Crystals that contain indium: calculated elastic constant C12, volume per atom, elastic constant C11 and Young's modulus

The table lists the elastic constant C12, volume per atom, elastic constant C11 and Young's modulus of 10 crystals that contain indium, calculated with SG4 in VASP 6.6.1.

| crystal | structure | C12 (GPa) | volume per atom (Å³) | C11 (GPa) | Young's modulus (GPa) |
|---|---|---|---|---|---|
| InO | I4/mmm | 104.0 | 18.2 | 108.3 | 60.2 |
| Ga2In5N7 | R3m | 101.2 | 14.3 | 233.1 | 150.7 |
| InCu2BSe4 | I-4 | 62.9 | 20.1 | 104.0 | 78.8 |
| InAs | zinc blende | 45.2 | 28.1 | 78.3 | 66.7 |
| Ga2In5As7 | R3m | 40.5 | 26.6 | 99.2 | 71.0 |
| Ga3InSb4 | P-43m | 37.3 | 29.9 | 72.9 | 63.7 |
| In4GeSb2Te | I-42m | 34.5 | 33.4 | 58.9 | 49.8 |
| InSb | zinc blende | 34.1 | 34.6 | 60.8 | 52.0 |
| InCdAsTe | R3m | 33.8 | 31.0 | 75.2 | 48.7 |
| Ga2In5Sb7 | R3m | 31.7 | 32.8 | 75.1 | 53.5 |

The data show a tendency for the volume per atom to be smaller in crystals whose elastic constant C11 is higher. The tendency does not hold for InSb relative to In4GeSb2Te: with 60.8 GPa against 58.9 GPa, InSb has the higher elastic constant C11, but its volume per atom of 34.6 Å³ is larger than that of In4GeSb2Te, 33.4 Å³. With 34.6 Å³, InSb shows the largest volume per atom of the crystals listed, whereas Ga2In5N7 shows the smallest volume per atom, 14.3 Å³. The mean volume per atom is 32.7 Å³ among the 4 crystals that contain antimony and 23.1 Å³ among the remainder.